### Calculated distance to the site's neighbours, density of states near the Fermi level, change in volume per atom and substitution energy for platinum-doped crystals

The table lists the distance to the site's neighbours, density of states near the Fermi level, change in volume per atom and substitution energy of 11 platinum-doped crystals, calculated with PBEsol in the unnamed plane-wave code.

| crystal | crystal structure | defect | mean distance to neighbours (Å) | DOS within 0.4 eV of the Fermi level (states/eV per atom) | change in volume (%) | substitution energy (eV) |
|---|---|---|---|---|---|---|
| MoP2 | Cmc2_1 | Pt-doped, cell of 36 atoms | 2.531 | 0.2 | 0.8 | 2.22 |
| NiPdSiGe | Pmc2_1 | Pt-doped, cell of 32 atoms | 2.490 | 0.3 | 1.6 | -0.22 |
| LaInCu2 | Heusler | Pt-doped, cell of 32 atoms | 2.955 | 0.5 | 0.6 | -0.87 |
| TiSi | Pnma | Pt-doped, cell of 32 atoms | 2.598 | 0.5 | 1.4 | 0.65 |
| Ni2Ge | P6_3/mmc | Pt-doped, cell of 36 atoms | 2.649 | 0.6 | 1.4 | 0.09 |
| InPd3 | I4/mmm | Pt-doped, cell of 32 atoms | 2.812 | 0.6 | 0.1 | 0.18 |
| NiMoP | P-62m | Pt-doped, cell of 27 atoms | 2.631 | 0.6 | 2.1 | 0.92 |
| Nb3Au2 | I4/mmm | Pt-doped, cell of 25 atoms | 2.996 | 0.7 | -0.3 | -0.58 |
| AlRu | CsCl type | Pt-doped, cell of 32 atoms | 2.598 | 0.8 | 0.8 | 1.82 |
| TiCoMo | Ima2 | Pt-doped, cell of 24 atoms | 2.578 | 1.1 | 2.3 | -0.39 |
| TiCo2 | cubic Laves | Pt-doped, cell of 24 atoms | 2.424 | 1.4 | 2.4 | -0.31 |

Of the crystals listed, Pt-doped Nb3Au2 has the largest distance to the site's neighbours, at 2.996 Å, and Pt-doped TiCo2 the smallest, at 2.424 Å. A larger distance to the site's neighbours mostly goes with a smaller change in volume per atom. One exception is Pt-doped NiMoP. It has a larger distance to the site's neighbours than Pt-doped MoP2, 2.631 Å against 2.531 Å, but a larger change in volume per atom, 2.1 % against 0.8 %. A near match in distance to the site's neighbours (2.598 Å for Pt-doped AlRu, 2.578 Å for Pt-doped TiCoMo) comes with a clear gap in change in volume per atom (0.8 % against 2.3 %). Defect energies are given for neutral defects, with atoms exchanged with the pure elements.